For 10 crystals that contain nitrogen, the table reports band gaps as obtained from calculations with HSE06@PBE. These calculations were carried out in GPAW 26.7.0. The crystal structures were relaxed beforehand with PBE. The mean atomic mass is not a calculated result. It follows directly from the chemical formula. Such results say nothing about whether each crystal can actually be made. Some of the crystals have so far been described only on paper.

| crystal | band gap (eV) | mean atomic mass (u) |
|---|---|---|
| AlN (NiAs type) | 6.08 | 20.5 |
| Al4GaInN6 (Cm) | 3.52 | 31.4 |
| AlGa4N5 (Imm2) | 3.18 | 37.6 |
| YAlN2 (R3m) | 2.88 | 36.0 |
| YAlGaN3 (Imm2) | 2.41 | 37.9 |
| Zr3Si3N8 (R-3m) | 2.36 | 33.6 |
| Al3Ga3P5N (Pmm2) | 1.87 | 38.2 |
| AlGaIn2N4 (I-42m) | 1.66 | 47.8 |
| AlGaSb2N4 (Pm) | 1.05 | 49.5 |
| AlGa4AsN6 (P3m1) | 0.75 | 38.7 |

Of the crystals listed, AlN has the largest band gap, at 6.08 eV. The smallest band gap belongs to AlGa4AsN6, at 0.75 eV. In most cases, a higher mean atomic mass goes with a smaller band gap.

A counterexample is found in AlGa4N5 and Zr3Si3N8. With 37.6 u against 33.6 u, AlGa4N5 has the higher mean atomic mass. With 3.18 eV against 2.36 eV, its band gap is still larger than that of Zr3Si3N8. The mean band gap is 2.06 eV over the 7 crystals that contain gallium. Over all other crystals it is 3.77 eV.